Calculated surface energy and mean nearest-neighbour distance across films with (11-20) faces

For 12 films with (11-20) faces, the table reports surface energy and mean nearest-neighbour distance. All entries come from PET-MAD-S 1.6 calculations run in UPET.

```
crystal,crystal structure,film,surface energy (J/m²),mean nearest-neighbour distance (Å)
GeSn4Te5(11-20),R-3m,8.8 Å,0.21,2.9233
BaPtSb(11-20),P-6m2,4.6 Å,0.68,2.8055
MgTe(11-20),wurtzite,9.1 Å,0.34,2.7430
ZnCdTe2(11-20),P3m1,6.6 Å,0.27,2.6502
Hg5Se4S(11-20),R3m,8.6 Å,0.20,2.5729
Al4GaSbAs4(11-20),R3m,8.3 Å,0.72,2.4568
Ta6C2N(11-20),P312,10.8 Å,3.71,2.1262
Ge2PbC(11-20),P-6m2,5.9 Å,0.69,2.1200
TiMoN2(11-20),P-6m2,7.2 Å,2.34,2.0362
TaVC2(11-20),R-3m,6.2 Å,3.46,2.0045
NbVN2(11-20),P-6m2,4.3 Å,3.19,2.0010
ScAlN2(11-20),P3m1,5.0 Å,1.76,1.8871
```

Across the table, surface energy mostly falls as mean nearest-neighbour distance increases, so a larger mean nearest-neighbour distance tends to mean a lower surface energy. For Ta6C2N(11-20) (mean nearest-neighbour distance 2.1262 Å, surface energy 3.71 J/m²) and ScAlN2(11-20) (mean nearest-neighbour distance 1.8871 Å, surface energy 1.76 J/m²), the tendency fails: the larger mean nearest-neighbour distance belongs to Ta6C2N(11-20), yet its surface energy is higher.